### Notes on formation energy, bulk modulus, maximum zone-centre phonon frequency without LO shift and volume per atom of crystals that contain phosphorus

This table holds the formation energy, bulk modulus, maximum zone-centre phonon frequency without LO shift and volume per atom of 10 crystals that contain phosphorus, calculated with SevenNet-l3i5 in SevenNet.

```
crystal      structure  formation energy (eV/atom)  bulk modulus (GPa)  max. phonon at Γ, no LO shift (cm⁻¹)  volume per atom (Å³)
Sr2Ti2P2OF2     I4/mmm                      −2.404                  76                                   432                  17.4
Ba2Sr2P2O       I4/mmm                      −1.570                  45                                   325                  28.8
Sc5Al2P7          C2/m                      −1.127                  99                                   316                  18.1
Sr2NiCuP2        P-6m2                      −0.841                  69                                   261                  20.5
CaPd2AsP          P4mm                      −0.791                  99                                   329                  18.4
Ta6P5C            P2/m                      −0.675                 161                                   606                  15.5
Al2GaAsP2           Cm                      −0.533                  76                                   405                  21.6
In7SbAs2P4          Cm                      −0.209                  50                                   320                  28.6
Cu3Si2GeP6          C2                      −0.139                  89                                   472                  18.4
In3AuAs3P         Amm2                      −0.101                  50                                   286                  27.6
```

Of all entries, Ta6P5C comes out with the highest bulk modulus (161 GPa). The lowest bulk modulus is that of Ba2Sr2P2O, at 45 GPa. As a rule in this table, a higher bulk modulus goes together with a smaller volume per atom. CaPd2AsP and Sr2Ti2P2OF2 go against this. CaPd2AsP has the higher bulk modulus of the two, 99 GPa compared with 76 GPa, but its volume per atom, 18.4 Å³, is larger than the 17.4 Å³ of Sr2Ti2P2OF2.